For 9 films with (110) faces that contain silicon, the density of states near the Fermi level and surface energy were computed at the PBEsol level in VASP 6.6.1 and are listed here.

| crystal | crystal structure | film | DOS within 0.2 eV of the Fermi level (states/eV per atom) | surface energy (J/m²) |
|---|---|---|---|---|
| VRuSi(110) | half-Heusler | 4.0 Å | 1.44 | 2.2 |
| CoRuSiGe(110) | P4mm | 4.4 Å | 1.15 | 1.5 |
| RuSi(110) | CsCl type | 4.1 Å | 0.79 | 2.1 |
| CoRuSi4(110) | C2/m | 3.6 Å | 0.67 | 2.0 |
| TiWSi2Ge2(110) | F222 | 8.2 Å | 0.59 | 2.1 |
| NiCuSi(110) | half-Heusler | 5.7 Å | 0.58 | 1.6 |
| NiSiGe(110) | half-Heusler | 5.9 Å | 0.54 | 1.2 |
| Ni2SiGe(110) | Pmm2 | 4.5 Å | 0.39 | 1.0 |
| CoNi2Si6(110) | Immm | 6.2 Å | 0.17 | 1.4 |

As a tendency, a higher surface energy went with a higher density of states near the Fermi level in this table. The trend did not hold for TiWSi2Ge2(110) and CoRuSiGe(110): TiWSi2Ge2(110) had the higher surface energy (2.1 J/m², against 1.5 J/m² for CoRuSiGe(110)), but its density of states near the Fermi level, 0.59 states/eV per atom, was lower than that of CoRuSiGe(110), 1.15 states/eV per atom. Taking only the 4 crystals that contain ruthenium gave a mean density of states near the Fermi level of 1.01 states/eV per atom. The other crystals averaged 0.45 states/eV per atom.